Lattice parameter a, formation energy and minimum direct gap of crystals of space group I-4 that contain sulfur: calculated values

For 10 crystals of space group I-4 that contain sulfur I computed the lattice parameter a, formation energy and minimum direct gap with r2SCAN in the unnamed code. The table gives the results.

```
crystal    a (Å)  formation energy (eV/atom)  minimum direct gap (eV)
MoSnS4      5.66                       −0.41                      0.3
GaAg2BS4    5.61                       −0.50                      2.3
ZrSnS4      5.85                       −0.93                      1.9
Al4SeC2S    5.10                       −0.67                      1.9
Li2GaInS4   5.64                       −1.18                      3.1
Ga2CuAuS4   5.47                       −0.59                      0.8
InCu2BS4    5.22                       −0.54                      1.6
AlCu2BS4    5.12                       −0.72                      2.1
Na2GaInS4   6.40                       −1.12                      2.8
AlAgSiS4    5.73                       −0.86                      3.5
```

Most crystals with a larger minimum direct gap have a lower formation energy. An exception to this tendency: GaAg2BS4 has a minimum direct gap of 2.3 eV, above the 1.9 eV of ZrSnS4, but its formation energy (−0.50 eV/atom) is higher than that of ZrSnS4 (−0.93 eV/atom). Of all entries, AlAgSiS4 shows the largest minimum direct gap, at 3.5 eV, while the smallest minimum direct gap belongs to MoSnS4, at 0.3 eV.